Calculated maximum atomic spin moments across crystals of four elements

The table lists the maximum atomic spin moments of 12 crystals of four elements, which we calculate with PBEsol in GPAW. The column for mean atomic mass follows directly from each formula and involves no calculation of the crystal.

| crystal | structure | max. spin moment of an atom (μB) | mean atomic mass (u) |
|---|---|---|---|
| MnAlAgPt | F-43m | 3.6 | 96.2 |
| BaCoNiAs2 | I-4m2 | 0.6 | 81.0 |
| FePb2BiO6 | Fm-3m | 2.4 | 77.5 |
| Fe8PbSbAs2 | I4mm | 2.4 | 77.1 |
| Mn3Ga2Co6Sn | P-3m1 | 2.7 | 64.7 |
| CrFeCo4Ge2 | R-3m | 2.8 | 61.1 |
| Mn6GeSnC2 | P4/mmm | 1.0 | 54.5 |
| NbV2MoS6 | R3 | 0.4 | 48.3 |
| HfTiMn2O6 | R3 | 4.2 | 43.2 |
| Mn4NiCuO8 | F-43m | 2.4 | 33.6 |
| Ti2MnCoO6 | R3 | 2.0 | 30.6 |
| FeH4Cl2O2 | C2/m | 3.4 | 18.1 |

HfTiMn2O6 shows the largest maximum atomic spin moment in the table (4.2 μB), while NbV2MoS6 shows the smallest (0.4 μB). In this table, the maximum atomic spin moment and the mean atomic mass show no clear relation.